We calculated density, Young's modulus and bulk modulus for 17 crystals of space group Cmc2_1 that contain oxygen. The method was SevenNet-l3i5. The program was SevenNet. The results are listed below.

| crystal | density (g/cm³) | Young's modulus (GPa) | bulk modulus (GPa) |
|---|---|---|---|
| YTaO4 | 6.774 | 158.6 | 105.38 |
| Ca2Nb2O7 | 4.206 | 120.5 | 100.16 |
| La2Hf2O7 | 7.611 | 143.9 | 112.62 |
| La2SeSO2 | 5.732 | 88.5 | 80.75 |
| Li4ZrS3O | 2.374 | 43.6 | 39.85 |
| LuTaO4 | 8.673 | 138.7 | 114.30 |
| Li4SnS3O | 2.691 | 46.7 | 38.35 |
| Li2SiO3 | 2.437 | 117.2 | 72.59 |
| LaSbO4 | 6.397 | 157.8 | 125.75 |
| Cu2SiO3 | 4.472 | 47.2 | 51.43 |
| Na2SiO3 | 2.541 | 86.1 | 62.54 |
| Li4TiS3O | 2.046 | 41.8 | 38.04 |
| In4CO4 | 5.160 | 68.5 | 67.89 |
| Si2As2O | 3.662 | 55.7 | 30.10 |
| SiAs2O5 | 3.776 | 94.3 | 56.17 |
| MgZnCdS2O | 4.094 | 53.2 | 64.14 |
| Ga4CO4 | 4.623 | 116.2 | 103.86 |

The density ranges from 2.046 g/cm³ for Li4TiS3O to 8.673 g/cm³ for LuTaO4. Where the bulk modulus is higher, the density is usually higher too. Compare Li2SiO3 with Cu2SiO3. The bulk modulus of Li2SiO3, 72.59 GPa, is higher than the 51.43 GPa of Cu2SiO3. The density of Li2SiO3, 2.437 g/cm³, is lower than the 4.472 g/cm³ of Cu2SiO3. This goes against the tendency. The 4 crystals that contain lithium have a mean density of 2.387 g/cm³. The others have a mean of 5.209 g/cm³.